Calculated effective electron mass, effective hole mass, formation energy and maximum zone-centre phonon frequency without LO shift for crystals that contain carbon

This section looks at 14 crystals that contain carbon. For each of them, the effective electron mass, effective hole mass, formation energy and maximum zone-centre phonon frequency without LO shift were calculated with r2SCAN, using the unnamed code.

```
crystal	electron mass (mₑ)	hole mass (mₑ)	formation energy (eV/atom)	max. phonon at Γ, no LO shift (cm⁻¹)
SnC (P6_3mc)	0.09	0.221	0.69	662.21
SnC (R3m)	0.09	0.232	0.70	660.50
SiC (zinc blende)	0.29	0.477	-0.36	798.38
Si4SnC5 (I-4m2)	0.29	0.516	-0.07	896.20
Al4SeC2S (I-4)	0.32	0.464	-0.67	760.18
Si7SnC8 (Pm)	0.35	0.661	-0.15	926.62
Si4SnC5 (P3m1)	0.36	0.600	-0.02	936.73
Si2SnCO8 (Cmmm)	0.38	1.811	-1.51	972.90
Si7SnC8 (P3m1)	0.39	0.608	-0.14	960.87
SiSnC2 (P3m1)	0.40	0.504	0.34	805.53
Si5SnC6 (P3m1)	0.42	0.603	-0.07	954.01
Si3SnC4 (P-43m)	0.50	0.584	0.01	807.51
ZrSiC2 (R3m)	0.51	0.806	-0.10	776.73
SiCN2 (Pmn2_1)	0.59	0.580	-0.07	1188.44
```

Among these crystals, the effective hole mass is largest for Si2SnCO8 (1.811 mₑ) and smallest for SnC (P6_3mc) (0.221 mₑ). Crystals with a larger effective hole mass mostly have a higher maximum zone-centre phonon frequency without LO shift as well, although this is a tendency and not a strict rule. An exception is ZrSiC2: its effective hole mass is larger than that of SiCN2 (0.806 mₑ against 0.580 mₑ), yet its maximum zone-centre phonon frequency without LO shift is lower (776.73 cm⁻¹ against 1188.44 cm⁻¹). Si3SnC4 and SiCN2 are almost equal in effective hole mass, at 0.584 mₑ and 0.580 mₑ, yet they differ clearly in maximum zone-centre phonon frequency without LO shift, which is 807.51 cm⁻¹ for Si3SnC4 and 1188.44 cm⁻¹ for SiCN2.